Formation energy, volume per atom and net spin moment per atom outside the frozen 4f shells for crystals of three elements

The table lists the formation energy, volume per atom and net spin moment per atom outside the frozen 4f shells of 12 crystals of three elements, calculated with PBE in VASP 6.6.1. Mean atomic mass: taken from the formula, not from the calculations.

| crystal | structure | mean atomic mass (u) | formation energy (eV/atom) | volume per atom (Å³) | net moment per atom, without frozen 4f (μB) |
|---|---|---|---|---|---|
| TbV4Ge2 | P4_2/mnm | 73 | -0.317 | 16.66 | 0.000 |
| DyMnGe3 | P6_3/mmc | 87 | -0.349 | 18.04 | 0.358 |
| Dy6Mn7Al16 | I4/mmm | 62 | -0.324 | 17.65 | 0.008 |
| Nd6Ni2Sn | Immm | 122 | -0.321 | 28.14 | 0.000 |
| Dy4MnSe7 | Cm | 105 | -1.877 | 25.15 | 0.000 |
| Dy2ZnFe2 | Fdd2 | 100 | -0.033 | 18.98 | 0.590 |
| TmMn12Fe | Fm-3c | 63 | 0.053 | 12.15 | 0.000 |
| Tm2In8Ni | P4/mmm | 120 | -0.299 | 23.31 | 0.000 |
| HoAl7Fe5 | Imm2 | 49 | -0.398 | 14.38 | 0.643 |
| Nd3MnGa10 | Pmmm | 85 | -0.476 | 20.47 | 0.000 |
| Tm2Ga2Ni15 | R-3m | 71 | -0.274 | 12.68 | 0.187 |
| Tm6Ga16Ni7 | Fm-3m | 88 | -0.513 | 16.37 | 0.000 |

Volume per atom and mean atomic mass mostly rise together: a larger volume per atom usually means a higher mean atomic mass. An exception: the volume per atom of Dy6Mn7Al16 is larger than that of Tm2Ga2Ni15 (17.65 Å³ against 12.68 Å³), but its mean atomic mass is lower (62 u against 71 u).